We calculated the bulk modulus and volume per atom of 9 crystals that contain palladium with SevenNet-l3i5, using SevenNet 0.13.0. The values are collected below.

| crystal | structure | bulk modulus (GPa) | volume per atom (Å³) |
|---|---|---|---|
| La9Pd5Pt | P1 | 44.7 | 28.3 |
| NiCuPd2Sn4 | C2/m | 91.9 | 19.4 |
| Ni2CuPdSn4 | P2/m | 96.5 | 18.7 |
| Ti2NiPd3Ge3 | Amm2 | 149.1 | 15.4 |
| Ni3Pd3Sn2 | Pmm2 | 155.2 | 15.0 |
| CoPdGe | P-62m | 165.4 | 13.8 |
| Fe2Ni2Pd3Pt | Pmm2 | 173.4 | 13.6 |
| Ni2Pd | P-3m1 | 174.0 | 12.7 |
| Co3Ni2Pd5 | P3m1 | 188.7 | 13.4 |

- Sorting by bulk modulus roughly reverses the order by volume per atom: a higher bulk modulus mostly goes with a smaller volume per atom.
- An exception appears with Co3Ni2Pd5, whose bulk modulus of 188.7 GPa exceeds that of Ni2Pd (174.0 GPa). Its volume per atom, 13.4 Å³, is nevertheless larger than that of Ni2Pd, 12.7 Å³.
- Across the table the bulk modulus ranges from 44.7 GPa for La9Pd5Pt to 188.7 GPa for Co3Ni2Pd5.

Whether all of these crystals can actually be made is not settled by calculations like these. Some exist only on paper.